For 10 films that contain cobalt, the mean nearest-neighbour distance and work function were calculated with PBEsol using Quantum ESPRESSO 7.5. The results are collected in the following table.

| crystal | crystal structure | film | mean nearest-neighbour distance (Å) | work function (eV) |
|---|---|---|---|---|
| LiCoO2(11-20) | P6_3mc | 7.0 Å | 1.8688 | 4.44 |
| Co2AuRe3B3(100) | – | 8 Å, Au at the surface | 2.1544 | 5.38 |
| CoAgSi4(11-20) | R-3m | 5.7 Å | 2.2891 | 4.78 |
| SrCo2P2(101) | I4/mmm | 7.1 Å | 2.3202 | 4.24 |
| CoNiSi2(110) | P4/mmm | 7.8 Å | 2.3302 | 4.86 |
| MnCoGe(11-20) | P6_3/mmc | 6.0 Å | 2.4046 | 4.78 |
| AlCoPt(100) | I4mm | 6.9 Å | 2.4050 | 4.78 |
| Al2CoCu(100) | Pmn2_1 | 8.3 Å | 2.4122 | 4.66 |
| CoCuAg2(110) | P4mm | 3.8 Å | 2.4571 | 4.71 |
| TiCo3(111) | Cu3Au type | 6.1 Å | 2.4764 | 4.94 |

For these crystals, knowing the mean nearest-neighbour distance gives little indication of the work function. The largest mean nearest-neighbour distance in the table belongs to TiCo3(111), at 2.4764 Å. The smallest belongs to LiCoO2(11-20), at 1.8688 Å.